I calculated the ionisation energy, electron affinity, minimum direct gap and surface energy relative to the bulk and H2 of 13 films that contain silicon with r2SCAN in GPAW. The results are in the table.

```json
[
  {"crystal": "SiC(11-20)", "crystal structure": "wurtzite", "film": "9.2 Å, H-capped", "ionisation energy (eV)": 5.26, "electron affinity (eV)": 2.0, "minimum direct gap (eV)": 3.3, "surface energy against bulk and H2 (J/m²)": -0.008},
  {"crystal": "Si5Sn(010)", "crystal structure": "Imm2", "film": "5.9 Å, H-capped", "ionisation energy (eV)": 4.45, "electron affinity (eV)": 3.1, "minimum direct gap (eV)": 1.3, "surface energy against bulk and H2 (J/m²)": 0.152},
  {"crystal": "Si4GeSn(010)", "crystal structure": "Imm2", "film": "6.0 Å, H-capped", "ionisation energy (eV)": 4.28, "electron affinity (eV)": 3.1, "minimum direct gap (eV)": 1.2, "surface energy against bulk and H2 (J/m²)": 0.155},
  {"crystal": "Si5Ge(100)", "crystal structure": "Imm2", "film": "7.8 Å, H-capped", "ionisation energy (eV)": 4.82, "electron affinity (eV)": 3.4, "minimum direct gap (eV)": 1.4, "surface energy against bulk and H2 (J/m²)": 0.182},
  {"crystal": "Si2Ge(11-20)", "crystal structure": "P3m1", "film": "3.9 Å, H-capped", "ionisation energy (eV)": 5.18, "electron affinity (eV)": 2.8, "minimum direct gap (eV)": 2.4, "surface energy against bulk and H2 (J/m²)": 0.192},
  {"crystal": "SiGe2(001)", "crystal structure": "C2/c", "film": "9.7 Å, H-capped", "ionisation energy (eV)": 4.71, "electron affinity (eV)": 3.5, "minimum direct gap (eV)": 1.2, "surface energy against bulk and H2 (J/m²)": 0.235},
  {"crystal": "SiGe(10-10)", "crystal structure": "wurtzite", "film": "16.9 Å, H-capped", "ionisation energy (eV)": 4.39, "electron affinity (eV)": 3.5, "minimum direct gap (eV)": 0.8, "surface energy against bulk and H2 (J/m²)": 0.235},
  {"crystal": "Si3Sn(100)", "crystal structure": "P2/m", "film": "11.4 Å, H-capped", "ionisation energy (eV)": 4.57, "electron affinity (eV)": 3.8, "minimum direct gap (eV)": 0.8, "surface energy against bulk and H2 (J/m²)": 0.247},
  {"crystal": "Si2Ge3Sn(100)", "crystal structure": "I-4m2", "film": "6.1 Å, H-capped", "ionisation energy (eV)": 4.58, "electron affinity (eV)": 3.3, "minimum direct gap (eV)": 1.3, "surface energy against bulk and H2 (J/m²)": 0.279},
  {"crystal": "SiGe3(100)", "crystal structure": "C2/m", "film": "19.5 Å, H-capped", "ionisation energy (eV)": 4.54, "electron affinity (eV)": 3.6, "minimum direct gap (eV)": 0.9, "surface energy against bulk and H2 (J/m²)": 0.318},
  {"crystal": "SiGe5(010)", "crystal structure": "Imm2", "film": "18.2 Å, H-capped", "ionisation energy (eV)": 4.44, "electron affinity (eV)": 3.6, "minimum direct gap (eV)": 1.1, "surface energy against bulk and H2 (J/m²)": 0.364},
  {"crystal": "SiGe4(100)", "crystal structure": "C2/m", "film": "17.2 Å, H-capped", "ionisation energy (eV)": 4.55, "electron affinity (eV)": 3.5, "minimum direct gap (eV)": 1.2, "surface energy against bulk and H2 (J/m²)": 0.500},
  {"crystal": "SiSn(001)", "crystal structure": "Pmma", "film": "18.3 Å, H-capped", "ionisation energy (eV)": 4.37, "electron affinity (eV)": 4.1, "minimum direct gap (eV)": 0.3, "surface energy against bulk and H2 (J/m²)": 0.905}
]
```

Of the crystals in the table, SiSn(001) has the highest surface energy relative to the bulk and H2, 0.905 J/m², and SiC(11-20) the lowest surface energy relative to the bulk and H2, -0.008 J/m². In most cases, the crystal with the higher surface energy relative to the bulk and H2 also has the larger electron affinity.

Not every pair follows the tendency. SiGe4(100) has a higher surface energy relative to the bulk and H2 than Si3Sn(100) (0.500 J/m² against 0.247 J/m²), yet its electron affinity of 3.5 eV is smaller than the 3.8 eV of Si3Sn(100). Likewise, the surface energy relative to the bulk and H2 of Si2Ge3Sn(100) is higher than that of SiGe2(001) (0.279 J/m² and 0.235 J/m²), yet its electron affinity is smaller, with 3.3 eV for Si2Ge3Sn(100) and 3.5 eV for SiGe2(001).